All values in the table were calculated with PBE using VASP. They cover the volume per atom and density of states near the Fermi level of 9 crystals that contain nickel.

| crystal | volume per atom (Å³) | DOS within 0.2 eV of the Fermi level (states/eV per atom) |
|---|---|---|
| Zr6NiTe2 (P-62m) | 21.342 | 0.6 |
| HfVNiSi2 (I-4m2) | 14.703 | 0.9 |
| Ni2Rh (CdI2 type) | 12.241 | 1.5 |
| NiIrRuSi6 (I4mm) | 14.733 | 0.4 |
| Fe7Ni (Im-3m) | 11.555 | 1.0 |
| Mn2NiAuPb2 (R3m) | 20.837 | 0.5 |
| NiO (P4_2/mnm) | 11.923 | 0.9 |
| ZnNi2Re (Pmmm) | 12.609 | 0.8 |
| Fe2NiRh (P4/mmm) | 12.545 | 1.0 |

Volume per atom and density of states near the Fermi level mostly move in opposite directions in this set. Zr6NiTe2 and NiIrRuSi6 do not follow this: Zr6NiTe2 has the larger volume per atom (21.342 Å³ against 14.733 Å³), but its density of states near the Fermi level is higher (0.6 states/eV per atom against 0.4 states/eV per atom). A similar volume per atom does not imply a similar density of states near the Fermi level: HfVNiSi2 has 14.703 Å³ and 0.9 states/eV per atom, NiIrRuSi6 has 14.733 Å³ and 0.4 states/eV per atom.